The lattice parameter a and formation energy shown below were not measured but calculated, with LDA in Quantum ESPRESSO 7.5, for 10 crystals of space group P3m1 that contain nitrogen.

| crystal | a (Å) | formation energy (eV/atom) |
|---|---|---|
| HfMoCN | 2.950 | -0.8517 |
| ZrHfAlN3 | 3.063 | -1.9221 |
| Al3SbN2 | 3.070 | -0.9479 |
| ZrHfTiN3 | 3.109 | -2.2022 |
| AlBPN | 3.132 | -0.9283 |
| AlBAsN | 3.222 | -0.7142 |
| ScGaN2 | 3.327 | -1.3398 |
| AlBSbN | 3.377 | -0.3255 |
| Al3Sb2N | 3.872 | -0.0838 |
| In3P2N | 3.891 | -0.0486 |

Of all the crystals listed, In3P2N has the highest formation energy (-0.0486 eV/atom) and ZrHfTiN3 the lowest (-2.2022 eV/atom). The formation energy and the lattice parameter a generally go up together here: where the formation energy is higher, the lattice parameter a is usually larger too.

The comparison of HfMoCN with ZrHfTiN3 goes against the trend. Although HfMoCN has the higher formation energy of the two, -0.8517 eV/atom rather than -2.2022 eV/atom, its lattice parameter a is smaller: 2.950 Å against 3.109 Å. Averaged over the 3 crystals that contain hafnium, the formation energy is -1.6587 eV/atom. For all the other crystals, the average is -0.6269 eV/atom.